### Computed minimum direct gaps of crystals that contain silicon

This table holds calculated minimum direct gaps for 18 crystals that contain silicon. The calculations used HSE06 and were run in VASP 6.6.1. Before these calculations, I relaxed the crystal structures with PBEsol. The mean atomic mass is fixed by the formula of each crystal, so it is not an output of the calculations.

```
crystal,mean atomic mass (u),minimum direct gap (eV)
SiGe6O8 (P6_3mc),39.46,3.6
SiO2 (P4_32_12),20.03,7.4
Si3N4 (P6_3/m),20.04,6.0
Ti3SiO8 (P2/m),24.97,3.1
Si3Ge (P-4m2),39.22,1.2
Si14GeSn (P-42m),36.53,0.9
SiPb6O8 (P6_3mc),93.29,3.3
SiGe (Pm),50.36,1.2
Ge2SiN4 (P2_1/m),32.77,4.6
Si2Ge (Imma),42.93,1.6
Si3GeO8 (P2/m),23.74,5.8
Zr3Si3N8 (R3),33.57,3.7
HfNiSi (half-Heusler),88.42,1.6
SiO2 (P6_3/mmc),20.03,7.2
Ge2SiN4 (R3m),32.77,3.2
InCuSi2O6 (C2/c),33.05,3.0
ZrSi3O8 (Pm),25.29,5.8
Si5Ge (C2/m),35.51,1.3
```

Crystals with a larger minimum direct gap mostly have a lower mean atomic mass. An exception to this is SiPb6O8. Its minimum direct gap (3.3 eV) is larger than that of Si14GeSn (0.9 eV), yet its mean atomic mass (93.29 u) is higher than the 36.53 u of Si14GeSn.